Survey of crystals that contain aluminium with respect to mean nearest-neighbour distance and density

The table below lists the mean nearest-neighbour distance and density of 9 crystals that contain aluminium, calculated with rVV10 in the unnamed code. The column for mean atomic mass is computed from the formula of each crystal and is independent of the method used.

| crystal | mean nearest-neighbour distance (Å) | mean atomic mass (u) | density (g/cm³) |
|---|---|---|---|
| AlSiS (R-3m) | 2.35 | 29.04 | 2.202 |
| Al2Si2TeS (P2/m) | 2.41 | 44.97 | 2.996 |
| AlBAs2 (P-6m2) | 2.21 | 46.91 | 3.172 |
| MnAlCl2O2 (Pmm2) | 2.06 | 30.80 | 3.244 |
| AlBSb2 (Amm2) | 2.41 | 70.33 | 4.647 |
| Al4Ga2Sb3N3 (P3m1) | 2.25 | 54.56 | 4.897 |
| AlGaSbN (R3m) | 2.13 | 58.12 | 4.909 |
| Al4RhRu3 (Im-3m) | 2.61 | 64.26 | 7.774 |
| Zr2AlRh4Pb (R-3m) | 2.68 | 103.53 | 9.824 |

At the two ends of the range in density are AlSiS, with 2.202 g/cm³, and Zr2AlRh4Pb, with 9.824 g/cm³. Crystals with a higher mean atomic mass tend to have a higher density as well, although the relation is not strict. One departure from the trend concerns AlBSb2 and AlGaSbN. With a mean atomic mass of 70.33 u, AlBSb2 lies above AlGaSbN at 58.12 u, but its density, 4.647 g/cm³, is lower than that of AlGaSbN, 4.909 g/cm³. Although the atoms of AlBSb2 are heavier, it is the less dense of the two because they occupy more space, with a volume per atom of 25.1 Å³ against 19.7 Å³ for AlGaSbN.